Comparison of density and mean nearest-neighbour distance across crystals that contain indium

For 9 crystals that contain indium, the density and mean nearest-neighbour distance were calculated with PET-OMat-S, using UPET, and the results are collected in the following table. No calculation is needed for the mean atomic mass, which is determined by the formula of each crystal.

| crystal | structure | mean atomic mass (u) | density (g/cm³) | mean nearest-neighbour distance (Å) |
|---|---|---|---|---|
| InAlN2 | Pna2_1 | 42 | 5.402 | 1.9708 |
| YGa4InN6 | P3m1 | 47 | 5.794 | 2.0051 |
| In4SbN3 | P3m1 | 78 | 6.498 | 2.2759 |
| In3P2N | I-4m2 | 70 | 5.163 | 2.4092 |
| Mg3InC | Pm-3m | 40 | 3.642 | 2.4360 |
| In2AgAuS4 | I-4 | 83 | 5.494 | 2.5242 |
| InCu2Pd2SnBi2 | P3m1 | 124 | 9.667 | 2.7001 |
| ScInPd2 | Heusler | 93 | 8.660 | 2.8523 |
| K2In2IBr2Cl | P4mm | 79 | 3.645 | 3.2666 |

Of the crystals listed, InCu2Pd2SnBi2 has the highest density (9.667 g/cm³), while Mg3InC has the lowest density (3.642 g/cm³). A tendency can be seen in the table: where the density is higher, the mean atomic mass is usually higher too. Exceptions do occur. For YGa4InN6, a density of 5.794 g/cm³ is found together with a mean atomic mass of 47 u, and for K2In2IBr2Cl, a density of 3.645 g/cm³ together with a mean atomic mass of 79 u. Thus YGa4InN6 has the higher density, but its mean atomic mass is lower. The lower density of K2In2IBr2Cl compared with YGa4InN6 is accounted for entirely by the room its atoms take up, with a volume per atom of 35.871 Å³ against 13.534 Å³. The heavier atoms of K2In2IBr2Cl are outweighed by this difference in volume. If InAlN2 is compared with In2AgAuS4, the values of density, 5.402 g/cm³ and 5.494 g/cm³, are seen to be close, while those of mean atomic mass, 42 u and 83 u, are not.